# Mean nearest-neighbour distance and surface energy of films with (110) faces

This table covers 12 films with (110) faces. Listed are mean nearest-neighbour distance and surface energy, calculated at the PBE level with CP2K 2026.2.

<table>
<tr><th>crystal</th><th>crystal structure</th><th>film</th><th>mean nearest-neighbour distance (Å)</th><th>surface energy (J/m²)</th></tr>
<tr><td>TiO2(110)</td><td>P4_2/mnm</td><td>16.2 Å</td><td>1.9064</td><td>0.54</td></tr>
<tr><td>TaBiO4(110)</td><td>I4_1/amd</td><td>7.9 Å</td><td>1.9380</td><td>0.61</td></tr>
<tr><td>WMoN(110)</td><td>I4_1md</td><td>4.5 Å</td><td>1.9730</td><td>2.76</td></tr>
<tr><td>HfC(110)</td><td>zinc blende</td><td>7.1 Å</td><td>2.1032</td><td>1.98</td></tr>
<tr><td>ZrN(110)</td><td>rock salt</td><td>4.8 Å</td><td>2.2367</td><td>2.69</td></tr>
<tr><td>AlCuS2(110)</td><td>I-42d</td><td>9.4 Å</td><td>2.2470</td><td>0.50</td></tr>
<tr><td>GaCuSe2(110)</td><td>I-42d</td><td>5.9 Å</td><td>2.4037</td><td>0.30</td></tr>
<tr><td>Al2NiCu(110)</td><td>P4/mmm</td><td>6.1 Å</td><td>2.4983</td><td>1.29</td></tr>
<tr><td>AlSb(110)</td><td>zinc blende</td><td>4.4 Å</td><td>2.6434</td><td>0.46</td></tr>
<tr><td>W(110)</td><td>bcc</td><td>11.2 Å</td><td>2.6977</td><td>3.36</td></tr>
<tr><td>Ta(110)</td><td>bcc</td><td>13.9 Å</td><td>2.8116</td><td>2.44</td></tr>
<tr><td>BaS(110)</td><td>rock salt</td><td>11.2 Å</td><td>3.1327</td><td>0.69</td></tr>
</table>

The data show no consistent pattern between surface energy and mean nearest-neighbour distance. Mean surface energy is 0.70 J/m² for the 3 crystals that contain copper and 1.73 J/m² for the rest. Surface energy is highest for W(110) (3.36 J/m²) and lowest for GaCuSe2(110) (0.30 J/m²).